Comparing surface energy and minimum direct gap across films that contain phosphorus

All of the numbers in the following table come from calculations with PBE, run in GPAW 26.7.0. They give the surface energy and minimum direct gap of 9 films that contain phosphorus.

```
crystal,crystal structure,film,surface energy (J/m²),minimum direct gap (eV)
Al4As3P(010),Cm,10.0 Å,0.746,1.14
In2PN(11-20),P3m1,5.8 Å,0.538,0.64
LiMgP(10-10),P-62m,17.0 Å,0.865,0.86
KLi2PS4(100),I-42m,13.0 Å,0.245,2.46
AlBPN(11-20),P3m1,6.3 Å,1.228,1.91
ZnGeP2(110),I-42d,7.8 Å,0.733,1.09
AgPS3(110),C2/m,5.7 Å,0.037,1.58
Ga3In2P5(010),Cm,8.0 Å,0.673,1.55
Al4GaAs2P3(100),Imm2,7.9 Å,0.809,1.40
```

Reading down the column, we find that the surface energy is highest for AlBPN(11-20), at 1.228 J/m², and lowest for AgPS3(110), at 0.037 J/m². For these crystals, the surface energy varies without any clear link to the minimum direct gap. It can also help to split the table into groups. The 3 crystals that contain aluminium have a mean surface energy of 0.928 J/m², while the rest have a mean of 0.515 J/m².